Calculations with PW91, performed in VASP 6.6.1, provide the densities of states near the Fermi level of 10 crystals of four elements, which are shown in the table. Before these calculations, the structures had been relaxed with PBE. The column for mean atomic mass comes from the chemical formula alone and not from the calculations.

| crystal | DOS within 0.2 eV of the Fermi level (states/eV per atom) | mean atomic mass (u) |
|---|---|---|
| Ge2SnPb3C2 (P3m1) | 0.242 | 114 |
| NiCuAg4Ge2 (Pmm2) | 0.352 | 87 |
| ZrWSi2Ge2 (Amm2) | 0.366 | 79 |
| ZrTiSi2Ge2 (F222) | 0.368 | 57 |
| GaInSbN (P222_1) | 0.382 | 80 |
| TiNbVN3 (P3m1) | 0.446 | 39 |
| SnAs2Te2S2 (I-4m2) | 0.604 | 84 |
| LaZnNiSi (Cmmm) | 0.780 | 73 |
| K2InCoF6 (Fm-3m) | 0.898 | 37 |
| Ca3TiAs2C (P-6m2) | 1.052 | 47 |

A higher density of states near the Fermi level usually goes together with a lower mean atomic mass in this table. The comparison of SnAs2Te2S2 with ZrTiSi2Ge2 runs against this pattern. Although SnAs2Te2S2 has a higher density of states near the Fermi level (0.604 states/eV per atom versus 0.368 states/eV per atom), its mean atomic mass of 84 u is higher than that of ZrTiSi2Ge2 (57 u). Averaged over the 4 crystals that contain germanium, the density of states near the Fermi level is 0.332 states/eV per atom. For the remaining crystals the mean is 0.694 states/eV per atom. Of all the entries, Ge2SnPb3C2 shows the lowest density of states near the Fermi level and Ca3TiAs2C the highest, with values of 0.242 states/eV per atom and 1.052 states/eV per atom respectively.